For 9 point defects in crystals that contain nitrogen, the distance to the site's neighbours and maximum gap near the Fermi level were computed at the PBEsol level with GPAW 26.7.0. The values are given in the table.

```
crystal    crystal structure                                        defect  mean distance to neighbours (Å)  max. gap near the Fermi level (eV)
AlN                 wurtzite                                       6.25% O                           1.9600                                 3.7
Si3N4                 P6_3/m                     C-doped, cell of 28 atoms                           1.8181                                 3.0
NaSi2N3               Cmc2_1                                        25% Cd                           2.6004                                 2.3
Si2GeN4               P2_1/m                                      12.5% Sb                           2.0194                                 1.8
Sc4AlInN6                 Cm                                        25% Cd                           2.3400                                 1.8
Ge3N4                  I-43d                    Al-doped, cell of 28 atoms                           1.8678                                 1.8
ScInN2              I4_1/amd                                        25% Cd                           2.3468                                 1.1
AlBN2                  P-4m2  25% O, −1% biaxial strain in the (001) plane                           1.8941                                 1.1
Sc2AlN3                P-3m1                    Cd-doped, cell of 24 atoms                           2.2642                                 0.6
```

We found no systematic connection between the distance to the site's neighbours and the maximum gap near the Fermi level here.